Net spin moments per atom for crystals that contain sulfur

We calculated the net spin moments per atom of 10 crystals that contain sulfur at the LDA level with GPAW. The values are listed in the table below. The crystal structures had previously been relaxed with rVV10. The mean atomic mass is fixed by the chemical formula and is therefore not a result of the calculations. No conclusion about the synthesis of these crystals can be drawn from calculations of this type, and some of the structures exist only on paper.

| crystal | net moment per atom (μB) | mean atomic mass (u) |
|---|---|---|
| VWSeS3 (P3m1) | 0.109 | 68.32 |
| VMoTe3S (P3m1) | 0.138 | 93.63 |
| VFeP2S6 (C2) | 0.100 | 36.11 |
| V3Se2S4 (P-3m1) | 0.165 | 48.78 |
| Ga2CoS4 (P-3m1) | 0.143 | 46.66 |
| Fe2P2Se3S3 (Cm) | 0.760 | 50.67 |
| NbVMo2S8 (P-6m2) | 0.024 | 49.35 |
| Hf3VS8 (P-3m1) | 0.084 | 70.24 |
| MnGa2S4 (P-3m1) | 0.685 | 46.09 |
| VTeS (P3m1) | 0.289 | 70.20 |

The net spin moment per atom ranges from 0.024 μB for NbVMo2S8 to 0.760 μB for Fe2P2Se3S3. The data do not reveal any clear connection between the mean atomic mass and the net spin moment per atom. Ga2CoS4 (46.66 u) and MnGa2S4 (46.09 u) differ little in mean atomic mass. Their net spin moments per atom, 0.143 μB and 0.685 μB, are however clearly distinct.